The density and mean nearest-neighbour distance of 13 crystals of space group P-3m1 are shown below. They were computed with CP2K 2026.2 at the rev-vdW-DF2 level. Unlike the other values, the mean atomic mass follows directly from the formula.

```
crystal    density (g/cm³)  mean nearest-neighbour distance (Å)  mean atomic mass (u)
Ta3C2                 14.8                                2.175                   113
Ta2Nb4C3              10.1                                2.196                    86
In3Pd2                 9.0                                2.780                   111
BiTe                   7.7                                3.150                   168
Pb2Bi2Se5              7.5                                3.019                   136
ZrNb2C3                7.3                                2.269                    52
CdPb2SeS2              7.2                                2.918                   112
PtSn2Se6               6.7                                2.702                   101
SbTe                   6.2                                3.076                   125
GeSn2Se3               5.7                                2.966                    91
Al2Ge2Se5              4.9                                2.666                    66
Ba2ZrTiS6              4.1                                2.657                    61
MgH2O2                 2.4                                1.208                    12
```

BiTe has the largest mean nearest-neighbour distance in the table (3.150 Å). The smallest belongs to MgH2O2 (1.208 Å). The table shows a tendency. The higher the mean atomic mass, the larger the mean nearest-neighbour distance, in most cases. Ta3C2 and GeSn2Se3 are an exception. Ta3C2 has the higher mean atomic mass (113 u against 91 u). Yet its mean nearest-neighbour distance is smaller, at 2.175 Å against 2.966 Å.